Calculated longitudinal speed of sound and Debye temperature of crystals of space group Amm2

Here we present longitudinal speed of sound and Debye temperature for 10 crystals of space group Amm2, all calculated with MACE-MPA-0 in MACE 0.3.16.

| crystal | longitudinal speed of sound (km/s) | elastic Debye temperature (K) |
|---|---|---|
| MgMn5Ir2 | 3.91 | 310.6 |
| RuW3Mo2 | 5.25 | 339.5 |
| MgFeS2O8 | 5.99 | 494.8 |
| Hf2Co3Si3Ge | 5.12 | 343.9 |
| MnFeS2O8 | 5.48 | 419.6 |
| PtWMoSi3 | 5.58 | 369.0 |
| Al4P3N | 7.92 | 535.5 |
| CoCu | 5.15 | 391.1 |
| SrSc4PbO8 | 6.30 | 487.1 |
| Si12GeSnC10 | 8.99 | 735.2 |

- Crystals with a higher longitudinal speed of sound tend to have a higher Debye temperature as well.
- Compare RuW3Mo2 and Hf2Co3Si3Ge: the longitudinal speed of sound is higher for RuW3Mo2 (5.25 km/s against 5.12 km/s), while the Debye temperature of RuW3Mo2 is lower (339.5 K against 343.9 K).
- Among these crystals, Si12GeSnC10 has the highest longitudinal speed of sound (8.99 km/s) and MgMn5Ir2 the lowest (3.91 km/s).

These results do not tell us if every crystal listed can be made. Some exist only on paper.